# Results for films that contain silicon: minimum direct gap, electron affinity and ionisation energy

Here you will find 16 films that contain silicon together with their minimum direct gap, electron affinity and ionisation energy. Every value comes from an r2SCAN+rVV10 calculation run in VASP 6.6.1. The structures used here were relaxed beforehand with PBE.

```
crystal,crystal structure,film,minimum direct gap (eV),electron affinity (eV),ionisation energy (eV)
SnSiO4(100),–,"9 Å, O at the surface",2.37,5.43,7.800
Si2SO3(001),–,"7 Å, S at the surface",3.33,4.06,7.359
Si2SeO3(001),–,"7 Å, Se at the surface",2.85,3.95,6.754
Si3N4(0001),–,"7 Å, N at the surface",2.25,3.76,6.014
SiO2(001),–,"7 Å, O at the surface",4.08,4.36,8.423
SiGe5(11-20),P3m1,"8.1 Å, H-capped",1.47,3.37,4.677
MgSiP2(010),Pna2_1,4.0 Å,1.91,4.26,6.154
TiSiO4(100),Cmmm,12.6 Å,1.76,6.25,8.009
SiSn(0001),P-6m2,"21.1 Å, H-capped",0.37,4.16,4.522
SiSnSeO3(100),–,"9 Å, Se at the surface",0.55,4.77,5.327
Si3Pb2C5(100),C2,15.0 Å,1.13,3.12,4.170
SiC(10-10),wurtzite,"5.4 Å, H-capped",3.92,1.45,5.268
Si15Sb2N18(0001),–,"7 Å, Sb at the surface",1.77,3.74,5.442
MgSiO3(10-11),R-3,7.9 Å,3.71,2.13,5.827
SiGe3(10-10),P6_3mc,"7.0 Å, H-capped",1.29,3.51,4.751
TiSi3C4(11-20),P3m1,7.8 Å,0.99,3.89,4.878
```

If you sort by minimum direct gap, SiO2(001) comes out on top with 4.08 eV, while SiSn(0001) sits at the bottom with 0.37 eV. On the whole, minimum direct gap and ionisation energy rise together here: a larger minimum direct gap usually comes with a higher ionisation energy. One exception is SiC(10-10). Its minimum direct gap is larger than that of TiSiO4(100) (3.92 eV against 1.76 eV), yet its ionisation energy is lower (5.268 eV against 8.009 eV). Similar minimum direct gap does not guarantee similar ionisation energy: TiSiO4(100) has 1.76 eV and 8.009 eV, while Si15Sb2N18(0001) has 1.77 eV and 5.442 eV. Grouping the rows helps here: the crystals that contain tin, 3 in all, have a mean minimum direct gap of 1.10 eV, and the others have a mean of 2.34 eV.